# Maximum atomic spin moment and band gap for a set of crystals that contain manganese

The table below gives maximum atomic spin moment and band gap for 9 crystals that contain manganese, calculated with TPSS using VASP 6.6.1. The structures used here are not relaxed with the same method. They were relaxed earlier with PBE. The mean atomic mass in the table is not a result of the calculations. It follows directly from the formula.

```
crystal     structure  max. spin moment of an atom (μB)  mean atomic mass (u)  band gap (eV)
LaMn2Ge2C      P4/mmm                              0.70                    68           0.00
NbMn2        P6_3/mmc                              0.93                    68           0.00
TiMnPb2O6      P4/mmm                              2.72                    61           0.00
MnNi4PdPt2       Pmm2                              3.51                    98           0.00
MgMnS2          P-4m2                              4.18                    36           2.33
MnGeS2           C2/m                              4.21                    48           0.33
MnSnS2           C2/m                              4.24                    59           0.24
MnPbS2           C2/m                              4.27                    82           0.50
MnH4Br2O2        C2/m                              4.47                    28           2.19
```

Across the table, a larger maximum atomic spin moment tends to go with a larger band gap. MnSnS2 and MgMnS2 are an example where the tendency fails: the maximum atomic spin moment of MnSnS2 is larger (4.24 μB against 4.18 μB), and still its band gap, 0.24 eV, is smaller than the 2.33 eV found for MgMnS2. Moving one element down a group of the periodic table gives MnGeS2 0.33 eV, MnSnS2 0.24 eV, MnPbS2 0.50 eV. Here the band gap shows no steady trend.